The table below lists the calculated Fermi velocity and volume per atom of 8 crystals of space group R-3m, obtained with PBEsol in CP2K.

| crystal | mean Fermi velocity (×10⁵ m/s) | volume per atom (Å³) |
|---|---|---|
| TaWC2 | 7.69 | 10.532 |
| ZrTiC2 | 5.42 | 11.319 |
| CuMo | 5.86 | 13.818 |
| TaMoSi2 | 3.97 | 16.018 |
| WMo | 7.03 | 16.044 |
| ZnSnSe2 | 6.13 | 22.677 |
| HgSbSe2 | 7.38 | 25.436 |
| CdPbTe2 | 5.38 | 31.075 |

- Of all entries, TaWC2 shows the highest Fermi velocity (7.69 ×10⁵ m/s), while TaMoSi2 shows the lowest (3.97 ×10⁵ m/s).
- Comparing Fermi velocity with volume per atom row by row, no consistent pattern appears.
- Both ZrTiC2 and CdPbTe2 have close values of Fermi velocity (5.42 ×10⁵ m/s and 5.38 ×10⁵ m/s), yet ZrTiC2 has a volume per atom of 11.319 Å³ and CdPbTe2 one of 31.075 Å³.